Distance to the site's neighbours and change in volume per atom of point defects in crystals that contain silicon, calculated values

We report the distance to the site's neighbours and change in volume per atom of 11 point defects in crystals that contain silicon. Each value was calculated with MACE-MPA-0+D3(BJ), as implemented in MACE.

```
crystal	crystal structure	defect	mean distance to neighbours (Å)	change in volume (%)
Si2GeC	I-42d	Sb-doped, cell of 32 atoms	2.5548	2.0
SiGeSnN4	I2_12_12_1	Ce-doped, cell of 28 atoms	2.2367	-2.1
Si6GeC5	R3	As-doped, cell of 48 atoms	2.2556	-0.1
HfSiO4	I-4m2	Al-doped, +1% biaxial strain in the (001) plane, cell of 24 atoms	1.7630	2.8
ThSiO4	I4_1/amd	La-doped, cell of 48 atoms	2.4813	0.6
Si2GeN4	Cc	O-doped, cell of 28 atoms	1.8677	0.8
Si3N4	I-43d	Sb-doped, cell of 28 atoms	1.9974	4.3
SiC	P6_3mc	6.25% N	1.9360	-0.5
BaSi6N8	Imm2	12.5% C	1.7617	1.4
Si3Ge3N8	Cc	C-doped, cell of 28 atoms	1.8053	0.9
Mg2SiSnN4	C2	Ga-doped, cell of 32 atoms	1.9477	2.2
```

The distance to the site's neighbours and the change in volume per atom show no clear relation in this set. Values of the distance to the site's neighbours lie between 1.7617 Å, for BaSi6N8 with 12.5% C, and 2.5548 Å, for Sb-doped Si2GeC.